Computed values for crystals that contain tin: effective electron mass and volume per atom

The table lists the effective electron mass and volume per atom of 10 crystals that contain tin, calculated with r2SCAN in VASP. A note on the mass column. No calculation is needed for it. It comes from the chemical formula alone.

| crystal | structure | electron mass (mₑ) | mean atomic mass (u) | volume per atom (Å³) |
|---|---|---|---|---|
| ZrSi2Ge4SnO16 | Cm | 0.3 | 33.9 | 9.708 |
| SnSiO4 | Imm2 | 0.7 | 35.1 | 21.167 |
| HfSi2SnO8 | P2 | 0.5 | 40.1 | 10.916 |
| KYSn2O6 | Amm2 | 0.2 | 46.1 | 13.250 |
| ZnSnN2 | P2_1/c | 0.1 | 53.0 | 14.166 |
| CdSnO3 | R-3 | 0.2 | 55.8 | 13.110 |
| Ba2SnO4 | I4/mmm | 0.4 | 65.3 | 16.474 |
| Cs2SnCl6 | Fm-3m | 0.6 | 66.4 | 31.829 |
| YNbNi2Sn2 | R3m | 0.5 | 89.4 | 19.483 |
| GeSnTeSe | P4mm | 0.2 | 99.5 | 28.102 |

- A rough rule holds in this set. A higher mean atomic mass tends to come with a larger volume per atom. Treat it as a tendency only.
- The trend does not hold for every pair. Compare CdSnO3 with SnSiO4. The mean atomic mass of CdSnO3 is 55.8 u, that of SnSiO4 is 35.1 u. But the volume per atom of CdSnO3 is smaller, at 13.110 Å³ against 21.167 Å³.
- In this table, 6 crystals contain oxygen. Their mean volume per atom is 14.104 Å³. The remaining crystals average 23.395 Å³.
- In this set, Cs2SnCl6 has the largest volume per atom: 31.829 Å³. ZrSi2Ge4SnO16 lies at the other end, with 9.708 Å³.

Keep in mind that not every crystal here has been made. Some exist only on paper, and the calculations cannot tell which.